## Surface energy and density of states near the Fermi level of films that contain hafnium

Below are the surface energy and density of states near the Fermi level for 11 films that contain hafnium. All values were calculated with PBEsol using the unnamed plane-wave code.

| crystal | crystal structure | film | surface energy (J/m²) | DOS within 0.2 eV of the Fermi level (states/eV per atom) |
|---|---|---|---|---|
| HfTiSiGe(010) | Pm | 12.9 Å | 1.856 | 0.4 |
| ZrHfTi2N2(100) | Cmmm | 3.5 Å | 2.252 | 0.8 |
| Hf3P2(010) | Pnma | 5.3 Å | 2.282 | 0.9 |
| Hf2Cu(001) | I4/mmm | 5.5 Å | 2.672 | 2.3 |
| HfTiN(010) | Cmmm | 7.5 Å | 2.821 | 0.9 |
| HfTi2N3(10-10) | P-3m1 | 10.6 Å | 2.865 | 0.5 |
| Hf2TaSi2(100) | P4/mbm | 16.9 Å | 2.880 | 0.6 |
| HfTi2NbN4(010) | C2/m | 7.6 Å | 2.938 | 0.6 |
| ZrHf2TiN4(010) | C2/m | 6.3 Å | 2.978 | 0.5 |
| HfRe2(10-10) | P6_3/mmc | 4.5 Å | 3.296 | 1.5 |
| Hf2TiNbC4(010) | C2/m | 4.8 Å | 3.850 | 0.5 |

No clear connection between density of states near the Fermi level and surface energy appears among the crystals listed. At the top of the range of surface energy is Hf2TiNbC4(010) with 3.850 J/m². At the bottom is HfTiSiGe(010) with 1.856 J/m².